# Exercise: band gaps for crystals of four elements

This exercise uses 8 crystals of four elements. Their band gaps come from calculations with HSEsol in VASP. Structure relaxation was done earlier, with PBE. Note the mean atomic mass column. It is taken from the formula, not from the calculations.

```
crystal             band gap (eV)  mean atomic mass (u)
LuScSi2O7 (C2)               6.48                  35.3
LaYAl2O6 (P4/mmm)            4.47                  37.8
Y2ScInN4 (I-4m2)             1.74                  49.2
LaLu2ScO6 (P3m1)             5.15                  63.0
TiCdSbN (P3m1)               1.06                  74.0
Rb2InAuBr6 (Fm-3m)           0.00                  96.2
Rb2SnI3Br3 (Fmm2)            1.24                 101.1
Cd2HgTe2Se (I-4m2)           0.53                 126.6
```

The band gap ranges from 0.00 eV for Rb2InAuBr6 to 6.48 eV for LuScSi2O7. Sort the crystals by mean atomic mass. The band gap then mostly falls. So a higher mean atomic mass tends to mean a smaller band gap. LaLu2ScO6 has a higher mean atomic mass than LaYAl2O6 (63.0 u against 37.8 u). Yet its band gap is larger: 5.15 eV against 4.47 eV. 3 crystals in the table contain oxygen. Their mean band gap is 5.37 eV. The other crystals have a mean band gap of 0.91 eV.